# Density and volume per atom for a set of crystals of space group Cm

Calculated values of density and volume per atom are reported here for 10 crystals of space group Cm. All calculations used PET-OMAD-S as implemented in UPET.

```
crystal     density (g/cm³)  volume per atom (Å³)
Si3C                    2.8                 14.46
Si13Ge3                 3.0                 20.46
Si7Sn                   3.0                 21.56
Al2Ga3P5                3.4                 20.25
Al3GaSb4                4.6                 28.99
Sc4Al2InN7              5.0                 10.56
Ti2TaNbAl8              5.2                 15.70
MgZnCd2Te4              5.3                 32.40
Al4W                    6.1                 15.82
TaMoCN                 12.0                 10.44
```

MgZnCd2Te4 has the largest volume per atom, at 32.40 Å³. TaMoCN has the smallest, at 10.44 Å³. No clear relation between density and volume per atom is seen in this table.

For the density, the mean atomic mass in u is divided by the volume per atom in Å³, and the quotient is multiplied by 1.6605 to obtain g/cm³. The density of Ti2TaNbAl8 (5.2 g/cm³) is close to that of MgZnCd2Te4 (5.3 g/cm³), while their volumes per atom are 15.70 Å³ and 32.40 Å³.